For 14 crystals that contain antimony, the mean nearest-neighbour distance, net spin moment per atom and density were calculated with r2SCAN. The calculations were done in the unnamed plane-wave code. The table shows the results.

```
crystal	structure	mean nearest-neighbour distance (Å)	net moment per atom (μB)	density (g/cm³)
NiSb2O6	P-31m	2.01	0.222	6.46
ErNiSb	half-Heusler	2.72	0.999	9.35
HoNiSb	half-Heusler	2.74	1.278	9.03
MnCo2Sb	Heusler	2.59	1.500	9.18
EuOs4Sb12	Im-3	2.69	0.345	9.58
FeSbO4	I-4m2	1.97	0.000	5.41
NaFe4Sb12	Im-3	2.62	0.176	7.32
GdNiSb	half-Heusler	2.76	2.333	8.66
LaMnSbO	P4/nmm	2.57	0.000	6.35
MnCuSb	I-4m2	2.63	0.000	7.09
CaMn2Sb2	P-3m1	2.82	0.000	4.95
Gd4BiSbO4	Pmmn	2.51	2.795	8.28
InNi2SbO6	R3	2.02	0.000	6.77
GdPtSb	half-Heusler	2.87	2.333	10.81
```

Of the crystals in the table, 3 contain gadolinium. Their mean net spin moment per atom is 2.487 μB. The mean net spin moment per atom of all others is 0.411 μB. When the net spin moment per atom is larger, the density is usually higher too. The trend does not hold for Gd4BiSbO4 and EuOs4Sb12. Gd4BiSbO4 has a net spin moment per atom of 2.795 μB, while EuOs4Sb12 has 0.345 μB. However, Gd4BiSbO4 has a density of 8.28 g/cm³, which is lower than the 9.58 g/cm³ of EuOs4Sb12.